Work function and density of states near the Fermi level of films with (10-10) faces, calculated values

Using rev-vdW-DF2 in CP2K 2026.2, we calculated the work function and density of states near the Fermi level of 6 films with (10-10) faces, which the table below summarizes. The crystal structures had been relaxed with r2SCAN before these calculations.

```
crystal         crystal structure    film  work function (eV)  DOS within 0.2 eV of the Fermi level (states/eV per atom)
Hf(10-10)                     hcp  10.9 Å               4.125                                                       1.32
ScAgGe(10-10)               P-62m   3.9 Å               4.234                                                       1.01
CoS(10-10)              NiAs type   8.6 Å               5.293                                                       0.97
BaAu5(10-10)               P6/mmm   8.0 Å               4.683                                                       0.65
Ta5NbN6(10-10)              P-62m   9.0 Å               4.957                                                       0.36
HfN(10-10)              NiAs type   8.1 Å               3.797                                                       0.35
```

Values of the density of states near the Fermi level lie between 0.35 states/eV per atom, for HfN(10-10), and 1.32 states/eV per atom, for Hf(10-10). The work function and the density of states near the Fermi level show no clear relation in this set.